## Results for crystals of four elements, bulk modulus, elastic constant C13 and mean nearest-neighbour distance

For 12 crystals of four elements I computed the bulk modulus, elastic constant C13 and mean nearest-neighbour distance with MACE-MPA-0+D3(BJ) in MACE 0.3.16, and the results are collected in the table below.

| crystal | structure | bulk modulus (GPa) | C13 (GPa) | mean nearest-neighbour distance (Å) |
|---|---|---|---|---|
| CdAg2SiTe4 | I-42m | 43.8 | 39.34 | 2.6335 |
| AlGaIn2Se6 | P-6m2 | 68.0 | 40.19 | 2.5639 |
| CuSiAsS | R3m | 85.7 | 51.55 | 2.2136 |
| Cu2HgSiSe4 | I-4 | 64.9 | 57.75 | 2.3845 |
| GaCu2BS4 | I-4 | 99.2 | 82.67 | 2.0639 |
| BaZrAl2O6 | P4/mmm | 183.0 | 102.53 | 2.0067 |
| HfTiPb2O6 | P4/mmm | 177.9 | 108.80 | 2.1527 |
| Lu2ScGaO6 | P-6m2 | 165.9 | 120.26 | 2.0348 |
| HfTiGe2O8 | I-4 | 214.2 | 133.38 | 1.8355 |
| LuNbSi2O8 | I-4m2 | 210.8 | 135.94 | 1.7208 |
| Ti2Pt2SiGe | R3m | 185.3 | 140.43 | 2.5257 |
| ScAl2GaN4 | P4mm | 221.1 | 160.46 | 2.0244 |

As a rough rule in this table, the bulk modulus is higher for crystals whose elastic constant C13 is higher, although not every pair follows it. One pair that goes against the trend is Lu2ScGaO6 and BaZrAl2O6. The elastic constant C13 is 120.26 GPa for Lu2ScGaO6 and 102.53 GPa for BaZrAl2O6, while the bulk modulus is 165.9 GPa and 183.0 GPa, so the bulk modulus of Lu2ScGaO6 is lower despite its higher elastic constant C13.

ScAl2GaN4 has the highest bulk modulus in the table at 221.1 GPa, while CdAg2SiTe4 has the lowest at 43.8 GPa. The mean bulk modulus is 190.4 GPa over the 5 crystals that contain oxygen and 109.7 GPa over the others.